# Table of Poisson's ratio, maximum zone-centre phonon frequency without LO shift and mean nearest-neighbour distance for crystals of space group C2/m

These are my PET-MAD-S 1.6+D3(BJ) results from UPET 0.3.1 for 16 crystals of space group C2/m, listing the Poisson's ratio, maximum zone-centre phonon frequency without LO shift and mean nearest-neighbour distance of each.

| crystal | Poisson's ratio | max. phonon at Γ, no LO shift (cm⁻¹) | mean nearest-neighbour distance (Å) |
|---|---|---|---|
| YSc5N6 | 0.170 | 671.5 | 2.231 |
| Y6ScAlN8 | 0.227 | 614.9 | 2.344 |
| GeSeS | 0.287 | 358.2 | 2.445 |
| Zr2Hf3S10 | 0.236 | 339.1 | 2.545 |
| Li2ScBiS4 | 0.231 | 325.2 | 2.620 |
| Ga2Se5 | 0.221 | 309.6 | 2.417 |
| Li2InBiS4 | 0.234 | 292.6 | 2.632 |
| LiBiCl4 | 0.253 | 268.6 | 2.630 |
| Bi4Te3S3 | 0.267 | 237.7 | 2.862 |
| HfPtSe4 | 0.280 | 227.2 | 2.569 |
| InSe | 0.264 | 226.9 | 2.671 |
| Bi2Sb4Te3Se6 | 0.279 | 199.3 | 2.865 |
| Sb2Te2Se | 0.257 | 190.6 | 2.889 |
| Bi2Sb2Te3Se3 | 0.268 | 182.7 | 2.893 |
| Sb4Te5Se | 0.252 | 181.9 | 2.998 |
| BiSbTe2Se | 0.254 | 173.9 | 2.955 |

The maximum zone-centre phonon frequency without LO shift ranges from 173.9 cm⁻¹ for BiSbTe2Se up to 671.5 cm⁻¹ for YSc5N6. I see a tendency for a larger mean nearest-neighbour distance to come with a lower maximum zone-centre phonon frequency without LO shift, with a few entries that don't follow it. I'd point to Li2InBiS4 and HfPtSe4 as one exception. The mean nearest-neighbour distance is 2.632 Å for Li2InBiS4 and 2.569 Å for HfPtSe4, while the maximum zone-centre phonon frequency without LO shift is 292.6 cm⁻¹ for Li2InBiS4 and 227.2 cm⁻¹ for HfPtSe4, so the maximum zone-centre phonon frequency without LO shift of Li2InBiS4 is higher despite its larger mean nearest-neighbour distance. Taking only the 3 crystals that contain scandium, the average maximum zone-centre phonon frequency without LO shift is 537.2 cm⁻¹. The remaining crystals average 245.3 cm⁻¹.